Here are 13 films that contain hydrogen with their ionisation energy and minimum direct gap. The values come from PBE calculations run in VASP 6.6.1.

| crystal | crystal structure | film | ionisation energy (eV) | minimum direct gap (eV) |
|---|---|---|---|---|
| RbKH2(11-20) | R-3m | 6.2 Å | 3.3 | 2.337 |
| CsRbH2(11-20) | R-3m | 4.4 Å | 3.2 | 2.320 |
| AlHO2(110) | Pnma | 6.9 Å | 5.9 | 3.425 |
| Na4H3F(110) | P4/mmm | 12.0 Å | 4.3 | 3.534 |
| Ca2HN(11-20) | P-3m1 | 3.5 Å | 1.5 | 0.279 |
| CaHF(110) | half-Heusler | 11.6 Å | 4.9 | 4.233 |
| Sr2H3I(11-20) | P-3m1 | 8.5 Å | 3.9 | 2.575 |
| AlH3(11-20) | R-3c | 4.5 Å | 6.4 | 3.096 |
| CsMgHCl2(11-20) | – | 7 Å, H at the surface | 5.4 | 4.169 |
| LiH(110) | rock salt | 11.4 Å | 4.4 | 3.074 |
| SrCa2H2F4(110) | – | 10 Å, H at the surface | 5.8 | 4.524 |
| Ge5Sn5H4(110) | – | 11 Å, H-capped, H at the surface | 4.5 | 0.310 |
| CsH(110) | CsCl type | 5.4 Å | 2.8 | 2.617 |

There is a general tendency for the minimum direct gap to be larger where the ionisation energy is higher, with some exceptions. A case that breaks the pattern is AlH3(11-20). Its ionisation energy is higher than that of CaHF(110) (6.4 eV vs. 4.9 eV), and still its minimum direct gap is smaller, 3.096 eV against 4.233 eV for CaHF(110). Of all the crystals listed, AlH3(11-20) has the highest ionisation energy and Ca2HN(11-20) the lowest ionisation energy: 6.4 eV and 1.5 eV, respectively.